**The effective electron mass and band gap of crystals of space group R3 that contain oxygen**

Using CP2K, the effective electron mass and band gap of 15 crystals of space group R3 that contain oxygen were calculated with PBEsol. The results are tabulated below. A note on structures. These were relaxed with r2SCAN before the calculations here. Unlike the other columns, the mean atomic mass needs no calculation. The formula gives it.

| crystal | electron mass (mₑ) | band gap (eV) | mean atomic mass (u) |
|---|---|---|---|
| Li7SbO6 | 0.7 | 3.7 | 19 |
| Li7BiO6 | 0.7 | 2.2 | 25 |
| Sc2AlGaO6 | 2.2 | 4.3 | 28 |
| Li2TiTeO6 | 1.0 | 2.4 | 29 |
| Sc2AlInO6 | 0.5 | 3.8 | 33 |
| Li2ZrTeO6 | 0.8 | 3.1 | 33 |
| MgCdSiGeO6 | 0.3 | 3.0 | 33 |
| Li2SnTeO6 | 0.4 | 2.0 | 36 |
| AlGa2InO6 | 0.2 | 2.5 | 38 |
| ScAlIn2O6 | 0.3 | 2.5 | 40 |
| Li2WSnO6 | 0.8 | 2.8 | 41 |
| Na2TaNbO6 | 0.7 | 2.8 | 42 |
| Li2HfTeO6 | 0.8 | 3.3 | 42 |
| Sc2AlBiO6 | 0.9 | 2.7 | 42 |
| MgHf2ZnO6 | 0.4 | 4.4 | 54 |

In this set, MgHf2ZnO6 has the largest band gap: 4.4 eV. Li2SnTeO6 lies at the other end, with 2.0 eV. In this table, knowing the band gap of a crystal tells you little about its effective electron mass. The two are not clearly linked. The values Li2TiTeO6 2.4 eV, Li2ZrTeO6 3.1 eV, Li2HfTeO6 3.3 eV form a clean series. Only one element changes, from group member to group member. The band gap goes up at every step.